### Worked example with gallium-doped crystals: change in volume per atom, maximum gap near the Fermi level and substitution energy

The table below lists the change in volume per atom, maximum gap near the Fermi level and substitution energy of 8 gallium-doped crystals, all calculated with r2SCAN in the unnamed code.

```
crystal     crystal structure                      defect  change in volume (%)  max. gap near the Fermi level (eV)  substitution energy (eV)
Pt2Bi2O7                Fd-3m  Ga-doped, cell of 44 atoms                  −0.8                                 1.1                    −3.128
InCuSiSe4                 I-4  Ga-doped, cell of 35 atoms                   0.2                                 1.4                     0.200
ZnCd3Te2S2               Cmm2  Ga-doped, cell of 32 atoms                   1.1                                 0.8                     1.194
ZnBeTe2                 I-42d  Ga-doped, cell of 32 atoms                   1.1                                 1.2                     1.352
MgZnSe2                   R3m  Ga-doped, cell of 28 atoms                   1.6                                 1.7                     1.509
HfSiC2                   P3m1  Ga-doped, cell of 32 atoms                   1.1                                 1.2                     1.903
MgSe                 wurtzite  Ga-doped, cell of 48 atoms                   0.3                                 2.3                     2.817
SiGe3O8                  C2/m  Ga-doped, cell of 48 atoms                   1.8                                 3.1                     4.354
```

One trend stands out: when the substitution energy is higher, the maximum gap near the Fermi level is in most cases larger too. Looking closely, Ga-doped ZnBeTe2 and Ga-doped InCuSiSe4 do not fit the pattern. The substitution energy is 1.352 eV for Ga-doped ZnBeTe2 and 0.200 eV for Ga-doped InCuSiSe4, while the maximum gap near the Fermi level is 1.2 eV for Ga-doped ZnBeTe2 and 1.4 eV for Ga-doped InCuSiSe4, so the maximum gap near the Fermi level of Ga-doped ZnBeTe2 is smaller. Among these crystals, Ga-doped SiGe3O8 has the largest maximum gap near the Fermi level (3.1 eV). The smallest value, 0.8 eV, is found for Ga-doped ZnCd3Te2S2.

Here every defect is neutral, and the energies assume that atoms are exchanged with the pure elements.